## Gap between filled and empty levels and defect formation energy of point defects in crystals that contain silicon: calculated values

We calculated the gap between filled and empty levels and defect formation energy of 11 point defects in crystals that contain silicon with r2SCAN, running GPAW, and the values are set out in the table below.

| crystal | crystal structure | defect | gap between filled and empty levels (eV) | defect formation energy (eV) |
|---|---|---|---|---|
| Si3Sn3N8 | Pm | Xe interstitial, cell of 29 atoms | 1.82 | 4.148 |
| Si7SnC8 | Pm | C-on-Si antisite (site 5 of 7), cell of 32 atoms | 1.63 | 4.559 |
| SiB3 | Imma | Si vacancy (site 2 of 2), cell of 31 atoms | 0.68 | 2.920 |
| SiGe | wurtzite | Ge-on-Si antisite, cell of 36 atoms | 0.65 | 0.058 |
| Si7Ge | Pm | Ge-on-Si antisite (site 1 of 7), cell of 32 atoms | 0.48 | 0.074 |
| Si3GeSn2N8 | Pm | H interstitial, cell of 29 atoms | 0.31 | 0.570 |
| Si4GeSn | C222_1 | Si vacancy (next to 2 Ge and 2 Sn), cell of 23 atoms | 0.00 | 2.112 |
| Si3Ge | Pm | Si vacancy (site 3 of 9), cell of 23 atoms | 0.00 | 3.067 |
| Ru4Si3Ge | R3 | Si vacancy, cell of 31 atoms | 0.00 | 2.900 |
| Si5SnC6 | Cm | C vacancy (site 3 of 6), cell of 35 atoms | 0.00 | 4.770 |
| ZrSiS | P4/nmm | S vacancy, cell of 23 atoms | 0.00 | 3.827 |

Between the defect formation energy and the gap between filled and empty levels, no clear relation could be made out for these crystals. The 6 crystals that contain germanium had a mean gap between filled and empty levels of 0.24 eV, the others one of 0.83 eV.

All defects were treated as neutral. Their energies were given for atoms exchanged with the pure elements.